## Calculated densities of states near the Fermi level for crystals of space group Pmn2_1

For 12 crystals of space group Pmn2_1, I calculated the densities of states near the Fermi level with PBE in VASP 6.6.1, and the results are in the table below. Relaxation of the structures was done earlier, with PBEsol. The mean atomic mass in the table is not a calculated result. It follows directly from the formula.

| crystal | DOS within 0.2 eV of the Fermi level (states/eV per atom) | mean atomic mass (u) |
|---|---|---|
| TiNiGe2 | 0.42 | 62.95 |
| Sn3C | 0.41 | 92.04 |
| CoAuSiGe | 0.38 | 89.15 |
| HfPtSi2 | 0.29 | 107.44 |
| Ni2SiGe | 0.29 | 54.53 |
| CoPtSiGe | 0.22 | 88.68 |
| HfNiGe2 | 0.38 | 95.61 |
| FeCoTeC | 0.57 | 63.60 |
| HfTiN | 0.46 | 80.12 |
| Si3C | 0.13 | 24.07 |
| ScTaB2 | 0.51 | 61.88 |
| NiPtSiGe | 0.29 | 88.62 |

Between the mean atomic mass and the density of states near the Fermi level there is no clear connection in these results. The highest density of states near the Fermi level belongs to FeCoTeC (0.57 states/eV per atom), while Si3C has the lowest (0.13 states/eV per atom).